Below you'll find minimum direct gap and effective hole mass for 19 crystals that contain aluminium. These are calculated values. I used VASP 6.6.1 with r2SCAN+rVV10.

| crystal | structure | minimum direct gap (eV) | hole mass (mₑ) |
|---|---|---|---|
| AlIn2SbAs2 | Imm2 | 0.429 | 0.1 |
| AlGaAu2S4 | I-4 | 0.830 | 0.5 |
| AlSbP2 | Cm | 0.998 | 0.8 |
| Al6AsN5 | R32 | 1.038 | 0.4 |
| Al3SbAs2 | P3m1 | 1.182 | 0.3 |
| Al4InSb5 | R3m | 1.196 | 0.2 |
| AlB2SbN2 | Cm | 1.435 | 0.4 |
| Al2TeSe | R3m | 1.771 | 0.4 |
| YScAlN3 | P3m1 | 1.910 | 0.4 |
| AlSb | zinc blende | 2.055 | 0.2 |
| Al2SeS | P-6m2 | 2.679 | 0.6 |
| Al2SeS | R3m | 2.818 | 0.6 |
| AlGa2BN4 | P3m1 | 3.062 | 0.8 |
| AlBiO3 | R3c | 3.404 | 1.7 |
| Na2AlGaS4 | I-4 | 3.776 | 0.7 |
| AlBN2 | Aem2 | 3.870 | 1.0 |
| Rb2Al2Sb2O7 | P-3m1 | 3.989 | 3.9 |
| LaLuAl2O6 | P-3m1 | 4.326 | 2.0 |
| AlN | wurtzite | 4.923 | 0.7 |

The effective hole mass ranges from 0.1 mₑ for AlIn2SbAs2 to 3.9 mₑ for Rb2Al2Sb2O7. Minimum direct gap and effective hole mass tend to go together. Where the minimum direct gap is larger, the effective hole mass is usually larger too. AlSbP2 and AlSb are a counterexample. With 2.055 eV against 0.998 eV, AlSb has the larger minimum direct gap. But its effective hole mass is smaller: 0.2 mₑ, against 0.8 mₑ for AlSbP2. Group the crystals by whether they contain oxygen. The 3 that do have a mean effective hole mass of 2.5 mₑ. The others come to 0.5 mₑ.